### Notes on mean nearest-neighbour distance and surface energy of films with (11-20) faces

I ran PET-MAD-S 1.6 calculations in UPET for 11 films with (11-20) faces and collected their mean nearest-neighbour distance and surface energy in the table below.

| crystal | crystal structure | film | mean nearest-neighbour distance (Å) | surface energy (J/m²) |
|---|---|---|---|---|
| Nb2C(11-20) | CdI2 type | 6.3 Å | 2.114 | 3.30 |
| NbMoN2(11-20) | P3m1 | 4.4 Å | 2.073 | 2.75 |
| WSiC2(11-20) | P6_3mc | 7.7 Å | 1.881 | 2.29 |
| SrCdF4(11-20) | R-3m | 7.9 Å | 2.303 | 0.58 |
| BeTe(11-20) | wurtzite | 12.0 Å | 2.409 | 0.41 |
| KHgAs(11-20) | P6_3/mmc | 6.8 Å | 2.810 | 0.38 |
| CdSnBiSb(11-20) | R3m | 4.7 Å | 2.791 | 0.36 |
| Mg2TeS(11-20) | P3m1 | 8.6 Å | 2.523 | 0.36 |
| MgCd2Te2Se(11-20) | P3m1 | 6.8 Å | 2.676 | 0.35 |
| Na3I2Cl(11-20) | P-3m1 | 4.4 Å | 2.832 | 0.21 |
| Hg2TeSe(11-20) | R3m | 9.0 Å | 2.670 | 0.17 |

As a rule in this table, a larger mean nearest-neighbour distance goes together with a lower surface energy. One pair that does not fit is KHgAs(11-20) (mean nearest-neighbour distance 2.810 Å, surface energy 0.38 J/m²) and Hg2TeSe(11-20) (mean nearest-neighbour distance 2.670 Å, surface energy 0.17 J/m²). The mean nearest-neighbour distance of KHgAs(11-20) is larger, and still its surface energy is higher. Mean surface energy: 0.32 J/m² for the 4 crystals that contain tellurium, 1.41 J/m² for the others. Of all entries, Nb2C(11-20) comes out with the highest surface energy (3.30 J/m²). The lowest surface energy is that of Hg2TeSe(11-20), at 0.17 J/m².